Densities for crystals of space group Pm

The densities of 15 crystals of space group Pm were calculated with PBE in Quantum ESPRESSO and are listed below. No calculation is needed for the mean atomic mass, which follows from the formula.

| crystal | density (g/cm³) | mean atomic mass (u) |
|---|---|---|
| Sc3GaTe5Se | 5.016 | 92.16 |
| Ta4NbWCN5 | 13.006 | 90.22 |
| GaIn3As2N2 | 6.069 | 74.01 |
| NiPdRu6Si4 | 9.299 | 73.66 |
| TiIr2WO8 | 9.285 | 62.01 |
| AlGa2InAs2P2 | 4.356 | 61.63 |
| NaLiMn2Se4 | 3.964 | 56.96 |
| GaInN2 | 6.395 | 53.14 |
| SrCaHf2O4F4 | 6.603 | 52.06 |
| CoNiSi4Ge2 | 5.009 | 46.90 |
| YGa3N4 | 5.526 | 44.26 |
| SiGeSn2C2N8 | 4.931 | 33.87 |
| Zr3Si3N8 | 4.089 | 33.57 |
| YAl2BN4 | 3.531 | 26.21 |
| GaAl3N4 | 3.921 | 25.84 |

Density and mean atomic mass mostly rise together: a higher density usually means a higher mean atomic mass. TiIr2WO8 and Sc3GaTe5Se go against this. TiIr2WO8 has the higher density (9.285 g/cm³ against 5.016 g/cm³), yet its mean atomic mass is lower: 62.01 u against 92.16 u. Density is mean atomic mass over volume per atom. For Sc3GaTe5Se the denominator is 30.51 Å³, for TiIr2WO8 it is 11.09 Å³, and this difference outweighs the heavier atoms of Sc3GaTe5Se. Hence Sc3GaTe5Se is less dense than TiIr2WO8. Another exception follows from the values. Density: YGa3N4 5.526 g/cm³, AlGa2InAs2P2 4.356 g/cm³. Mean atomic mass: YGa3N4 44.26 u, AlGa2InAs2P2 61.63 u. Thus YGa3N4 has the higher density of the two, while its mean atomic mass is lower. Volume per atom: 23.50 Å³ for AlGa2InAs2P2, 13.30 Å³ for YGa3N4. Since density equals mean atomic mass over volume per atom, the larger volume of AlGa2InAs2P2 makes it less dense than YGa3N4 despite its heavier atoms.